# Films with (100) faces: surface energy, density of states near the Fermi level and mean nearest-neighbour distance

For 8 films with (100) faces, the surface energy, density of states near the Fermi level and mean nearest-neighbour distance were calculated with r2SCAN, using VASP, and are collected in the table that follows.

| crystal | crystal structure | film | surface energy (J/m²) | DOS within 0.2 eV of the Fermi level (states/eV per atom) | mean nearest-neighbour distance (Å) |
|---|---|---|---|---|---|
| VO2(100) | P4_2/mnm | 9.1 Å | 0.75 | 0.369 | 1.84 |
| SrPd2As2(100) | I4/mmm | 4.4 Å | 0.76 | 0.412 | 2.57 |
| NiPdSi2(100) | P2_1 | 13.5 Å | 0.81 | 0.316 | 2.35 |
| PdRuSiGe(100) | P2_1 | 9.6 Å | 1.38 | 0.349 | 2.46 |
| PdPtSi(100) | I-4m2 | 8.1 Å | 1.40 | 0.402 | 2.42 |
| ZrNiP2(100) | P4/nmm | 7.2 Å | 1.67 | 0.614 | 2.38 |
| TaWMoSi6(100) | Fmm2 | 6.8 Å | 2.31 | 0.730 | 2.55 |
| HfSi(100) | Pnma | 13.6 Å | 2.62 | 0.437 | 2.55 |

Among these crystals, HfSi(100) has the highest surface energy and VO2(100) the lowest. A general tendency may be observed here: the higher the surface energy, the higher, as a rule, the density of states near the Fermi level.

One exception is NiPdSi2(100). Its surface energy of 0.81 J/m² exceeds the 0.75 J/m² of VO2(100), while its density of states near the Fermi level, at 0.316 states/eV per atom, is lower than that of VO2(100), at 0.369 states/eV per atom. The mean surface energy is 1.09 J/m² among the 4 crystals that contain palladium and 1.84 J/m² among the rest.